## On the surface energy, mean nearest-neighbour distance and work function of films that contain tantalum

Calculations with LDA in Quantum ESPRESSO 7.5 yield the surface energy, mean nearest-neighbour distance and work function of 14 films that contain tantalum, which the table collects.

```
crystal          crystal structure    film  surface energy (J/m²)  mean nearest-neighbour distance (Å)  work function (eV)
TaRuO4(100)                   Cmmm   6.4 Å                    1.6                               1.9029                5.14
TiTaWMo(010)                  Cmm2   9.1 Å                    2.8                               2.6653                4.94
TaMoN2(10-10)                P-3m1   4.9 Å                    2.4                               2.0936                4.93
TaAs(100)                   I4_1md   5.1 Å                    2.7                               2.5396                4.92
TaW3(110)                    Fm-3m   4.5 Å                    3.4                               2.5962                4.79
Ta2NbN3(010)                  Ima2  13.4 Å                    3.7                               2.0318                4.77
Ta2Si(101)                  I4/mcm   3.9 Å                    2.8                               2.5562                4.39
Ta2VC3(001)                   Immm  13.7 Å                    4.0                               2.1116                4.36
HfTaN2(11-20)                P-6m2   9.0 Å                    3.0                               2.1137                4.34
TaNbN2(11-20)                P-6m2   4.4 Å                    3.6                               2.0822                4.25
TaNbC2(11-20)                 R-3m   7.8 Å                    3.8                               2.1280                4.22
TaAl2Ni(100)                 I-4m2   3.8 Å                    2.0                               2.4903                4.21
Ta2Nb2BC(10-10)              P-3m1   5.4 Å                    2.8                               2.2286                4.09
Ta5VC6(100)                   C2/m   6.6 Å                    1.8                               2.1151                3.77
```

In this table, the surface energy and the work function are not related in any clear way. No crystal here exceeds Ta2VC3(001) in surface energy, and none falls below TaRuO4(100).